# Work function and mean nearest-neighbour distance across films that contain sulfur

The table below collects the work function and mean nearest-neighbour distance for 16 films that contain sulfur, computed with PBE in the unnamed plane-wave code.

```
crystal,crystal structure,film,work function (eV),mean nearest-neighbour distance (Å)
CeS(110),rock salt,10.1 Å,2.4,2.802
YbS(001),rock salt,17.0 Å,2.6,2.761
KBiS2(10-10),R-3m,10.8 Å,4.4,2.743
NaY2ScS4(010),C2/m,5.8 Å,2.7,2.625
La2NiS4(100),I4/mmm,11.7 Å,5.1,2.542
TaPbS2(11-20),P6_3/mmc,6.8 Å,4.1,2.531
CaMn5S6(100),C2/m,16.6 Å,4.5,2.496
Ti2SeS(100),Imm2,10.0 Å,3.7,2.487
Ag5Se3S2(110),–,"10 Å, S at the surface",5.9,2.455
TiS(10-10),NiAs type,5.6 Å,3.9,2.423
NaCr2S4(110),P2/m,14.9 Å,4.9,2.395
ZnCu2PbS4(100),I-4,8.3 Å,4.6,2.316
ZnCuS2(11-20),P3m1,9.4 Å,5.8,2.250
Ni3S2(0001),R32,4.8 Å,5.3,2.182
Cu3SO2(101),–,"8 Å, S at the surface",5.3,1.964
V2SO3(100),–,"9 Å, S at the surface",5.9,1.916
```

On the whole, mean nearest-neighbour distance and work function pull in opposite directions, in the sense that crystals whose mean nearest-neighbour distance is larger mostly have a smaller work function. Take La2NiS4(100) and TiS(10-10), though. The mean nearest-neighbour distance of La2NiS4(100) is larger, 2.542 Å to 2.423 Å, but its work function, at 5.1 eV, is larger than the 3.9 eV of TiS(10-10).